# Surface energy and work function in a set of films with (001) faces

This table holds calculated surface energy and work function for 12 films with (001) faces. The method was PBEsol, run in the unnamed plane-wave code.

| crystal | crystal structure | film | surface energy (J/m²) | work function (eV) |
|---|---|---|---|---|
| TiIr2WO8(001) | Immm | 9.8 Å | 0.97 | 5.203 |
| Ni3Se4(001) | C2/m | 10.5 Å | 1.04 | 5.191 |
| AlPd8(001) | I4/mmm | 5.8 Å | 1.95 | 5.084 |
| CoS2(001) | Pa-3 | 8.1 Å | 0.55 | 4.894 |
| CoIrSiGe(001) | P2_1 | 4.7 Å | 1.59 | 4.826 |
| Al4Ni3(001) | C2/m | 18.6 Å | 2.32 | 4.804 |
| NiSbS(001) | P2_13 | 11.7 Å | 0.63 | 4.702 |
| NiSi(001) | Pmmn | 9.4 Å | 2.14 | 4.574 |
| Ag(001) | fcc | 6.2 Å | 1.13 | 4.484 |
| TaSi2(001) | I4/mmm | 4.1 Å | 2.26 | 4.396 |
| Nb2W(001) | I4/mmm | 9.7 Å | 2.84 | 3.923 |
| Na2LiNi3O6(001) | P-1 | 18.6 Å | 0.54 | 3.497 |

Do not look for a pattern between work function and surface energy here. The table shows none. The surface energy ranges from 0.54 J/m² for Na2LiNi3O6(001) to 2.84 J/m² for Nb2W(001).